Crystals of space group P1 that contain phosphorus, calculated mean nearest-neighbour distance, density and shear modulus

Calculated values of mean nearest-neighbour distance, density and shear modulus are given below for 14 crystals of space group P1 that contain phosphorus. All calculations used MACE-MPA-0 and were run in MACE.

```
crystal         mean nearest-neighbour distance (Å)  density (g/cm³)  shear modulus (GPa)
Ga2In4As3P3                                  2.4939            4.870                   28
Al2Ga4AsP5                                   2.3902            3.647                   42
Al2Ga4As3P3                                  2.4074            4.047                   39
Al2Ga4As5P                                   2.4423            4.407                   35
Bi6Sb2AsPCl2O8                               2.3308            7.347                   16
TaNb3P4                                      2.5117            7.802                  115
ReWMo2As4P4                                  2.3469            8.694                   85
Al5Sb3AsP                                    2.4918            3.834                   30
Zn4AsPH2O10                                  1.5730            4.120                   27
BPSO3                                        1.5671            2.534                   51
AlGa3InBP6                                   2.2483            3.789                   40
Si2AsP3O14                                   1.5881            3.666                   95
In6Sb2As2PN                                  2.4842            5.577                   22
Al5Sb2AsP2                                   2.4465            3.514                   35
```

The highest shear modulus belongs to TaNb3P4 (115 GPa) and the lowest to Bi6Sb2AsPCl2O8 (16 GPa). For this set of crystals, knowing the shear modulus gives little guide to the density. For the 4 entries that contain antimony, the mean shear modulus is 26 GPa. The remaining entries have a mean of 56 GPa.